For 10 crystals of space group R-3m that contain nitrogen, the Fermi velocity and lattice parameter a were calculated with PBEsol, using VASP, and are listed below.

| crystal | mean Fermi velocity (×10⁵ m/s) | a (Å) |
|---|---|---|
| CdSiN2 | 2.51 | 3.55 |
| VSnN2 | 4.62 | 2.93 |
| Pb2IN | 4.76 | 3.85 |
| TiVN2 | 4.81 | 2.93 |
| TiAlN2 | 5.08 | 2.90 |
| AlWN2 | 6.88 | 2.83 |
| Hf2NO | 7.21 | 3.19 |
| LaZrN2 | 7.41 | 3.36 |
| ScZrN2 | 8.15 | 3.19 |
| YZrN2 | 8.38 | 3.30 |

No consistent trend connects the Fermi velocity with the lattice parameter a here.